A table of elastic constant C44 and mean nearest-neighbour distance for crystals with the spinel structure

Each row of the table is one of 6 crystals with the spinel structure, and the columns give the elastic constant C44 and mean nearest-neighbour distance. These numbers were not measured but calculated, with PBE in Quantum ESPRESSO.

| crystal | C44 (GPa) | mean nearest-neighbour distance (Å) |
|---|---|---|
| ZnAl2O4 | 135.74 | 1.94 |
| ZnGa2O4 | 105.61 | 2.00 |
| CdAl2O4 | 99.12 | 1.99 |
| Sc2CdO4 | 74.28 | 2.14 |
| ZnIn2O4 | 69.45 | 2.10 |
| Al2CdTe4 | 30.29 | 2.83 |

The elastic constant C44 spans a range from 30.29 GPa for Al2CdTe4 up to 135.74 GPa for ZnAl2O4. These are the lowest and highest values in the table. There is a tendency in the table: where the mean nearest-neighbour distance is larger, the elastic constant C44 is usually lower. It is a tendency, not a strict law, so some crystals may not follow it. ZnGa2O4 does not follow this pattern. Its mean nearest-neighbour distance of 2.00 Å is larger than the 1.99 Å of CdAl2O4, yet its elastic constant C44, 105.61 GPa, is higher than that of CdAl2O4 (99.12 GPa). On average, the elastic constant C44 is 67.90 GPa for the 3 crystals that contain cadmium and 103.60 GPa for all the others.